Here we collect the minimum direct gaps of 8 crystals that contain sulfur. The values come from calculations with LDA, run in GPAW 26.7.0 with local orbitals. A separate relaxation with PBE+D3(BJ) gave the crystal structures used here. The column for mean atomic mass does not come from the calculations. It is taken from the formula.

| crystal | structure | minimum direct gap (eV) | mean atomic mass (u) |
|---|---|---|---|
| Al4Se3S | P3m1 | 1.996 | 47 |
| Mo2TeS3 | P3m1 | 0.996 | 69 |
| PtSnS4 | P2/m | 0.958 | 74 |
| Mg2SiSe6S | R3 | 0.828 | 58 |
| Ga4Se3S | P3m1 | 0.754 | 68 |
| Sn2Se3S | P-3m1 | 0.738 | 84 |
| In4Se3S | P3m1 | 0.243 | 91 |
| In4Te2SeS | Cm | 0.200 | 103 |

In this table, the minimum direct gap of Al4Se3S is the largest, at 1.996 eV. That of In4Te2SeS is the smallest, at 0.200 eV. In most cases, a higher mean atomic mass comes with a smaller minimum direct gap. An exception is Mo2TeS3. Its mean atomic mass of 69 u is higher than the 58 u of Mg2SiSe6S. Its minimum direct gap of 0.996 eV is larger than the 0.828 eV of Mg2SiSe6S. In the series Al4Se3S 1.996 eV, Ga4Se3S 0.754 eV, In4Se3S 0.243 eV, one element moves down its group. The minimum direct gap decreases with each step.